Calculations with LDA in VASP provide the effective hole mass and bulk modulus of 16 crystals of four elements, which are set out in the table below.

| crystal | hole mass (mₑ) | bulk modulus (GPa) |
|---|---|---|
| ScTaSi2O8 (I-4m2) | 2.41 | 247.04 |
| Sc2AlGaO6 (P-6m2) | 1.10 | 216.24 |
| AlGaIn2O6 (R3) | 1.89 | 210.63 |
| TaAlPb2O6 (P4/mmm) | 0.44 | 204.31 |
| La2ScAlO6 (P4/mmm) | 0.73 | 200.68 |
| Ba2ScTaO6 (P4/mmm) | 1.56 | 172.39 |
| MgZrTlIr (F-43m) | 0.49 | 148.02 |
| MgZn2CdO4 (P-4m2) | 0.52 | 141.69 |
| Zr2TeSO2 (P2_1) | 0.58 | 132.48 |
| AlGa4As3P2 (R3m) | 0.15 | 80.76 |
| Al3GaSbAs3 (Cm) | 0.18 | 69.61 |
| Mg2CdHg2S5 (I-4m2) | 0.33 | 64.49 |
| ZnCd3Te2Se2 (Cmm2) | 0.13 | 54.09 |
| CsPbBrCl2 (P4/mmm) | 0.13 | 28.15 |
| Cs2RbTaSe8 (I-42m) | 1.04 | 23.45 |
| Cs2SnPbI6 (P4/m) | 0.10 | 20.92 |

The effective hole mass and the bulk modulus broadly move together in this set, so that crystals with a larger effective hole mass mostly show a higher bulk modulus as well. Cs2RbTaSe8 runs against this tendency: its effective hole mass of 1.04 mₑ is larger than that of TaAlPb2O6 (0.44 mₑ), yet its bulk modulus, 23.45 GPa, is lower than the 204.31 GPa found for TaAlPb2O6.